For 6 films with (111) faces that contain silicon, this entry gives electron affinity, minimum direct gap and ionisation energy as obtained from PBEsol calculations in Quantum ESPRESSO 7.5.

| crystal | crystal structure | film | electron affinity (eV) | minimum direct gap (eV) | ionisation energy (eV) |
|---|---|---|---|---|---|
| Mg2Si(111) | antifluorite | 18.3 Å | 2.99 | 1.1 | 3.31 |
| Si3F(111) | – | 9 Å, H-capped, F at the surface | 5.80 | 1.3 | 6.56 |
| Si3Br(111) | – | 10 Å, H-capped, Br at the surface | 4.59 | 1.3 | 5.35 |
| Si3Cl(111) | – | 9 Å, H-capped, Cl at the surface | 4.85 | 1.4 | 5.66 |
| Si3H(111) | – | 9 Å, H-capped, H at the surface | 3.80 | 1.7 | 4.81 |
| Si(111) | diamond | 6.3 Å, H-capped | 3.58 | 2.0 | 4.89 |

Si(111) shows the largest minimum direct gap in the table (2.0 eV), while Mg2Si(111) shows the smallest (1.1 eV). Across these crystals, minimum direct gaps and ionisation energies vary without evident connection.